# Point defects in crystals that contain cadmium compared by maximum atomic spin moment and maximum gap near the Fermi level

Here 11 point defects in crystals that contain cadmium appear with their maximum atomic spin moment and maximum gap near the Fermi level, each computed with PBE using CP2K.

\begin{tabular}{lrrrr}
\hline
crystal & crystal structure & defect & max. spin moment of an atom (μB) & max. gap near the Fermi level (eV) \\
\hline
In2CdO4 & spinel & Cd vacancy, cell of 27 atoms & 0.5 & 0.66 \\
MgCdSn2O6 & R3 & V-doped, cell of 40 atoms & 1.0 & 1.74 \\
ZnCd2Se2S & Imm2 & Zn vacancy, cell of 29 atoms & 0.0 & 0.92 \\
CdF2 & fluorite & Cd vacancy, cell of 23 atoms & 0.2 & 3.31 \\
CdSnCl6 & – & Sn vacancy, sheet, cell of 31 atoms & 0.3 & 1.00 \\
ZnCdTe2 & P3m1 & 25\% Mn, +2\% biaxial strain in the (0001) plane & 4.7 & 0.59 \\
Cd4SeS3 & Amm2 & As-doped, cell of 32 atoms & 0.4 & 0.31 \\
CdAl2O4 & spinel & Cd vacancy, cell of 27 atoms & 0.5 & 2.41 \\
SrCdAg4O4 & C2 & Ag vacancy (site 1 of 2), cell of 29 atoms & 0.1 & 0.61 \\
Al2CdTe4 & I-4 & Te-on-Al antisite (site 1 of 2), cell of 35 atoms & 0.4 & 0.55 \\
MgZn2CdO4 & Pm & Au-doped, cell of 32 atoms & 0.3 & 0.46 \\
\hline
\end{tabular}

The Zn vacancy in ZnCd2Se2S shows the smallest maximum atomic spin moment, 0.0 μB, and ZnCdTe2 with 25% Mn the largest, 4.7 μB. Knowing the maximum gap near the Fermi level tells us little about the maximum atomic spin moment here. The 3 crystals that contain zinc have a mean maximum atomic spin moment of 1.7 μB, the others one of 0.4 μB.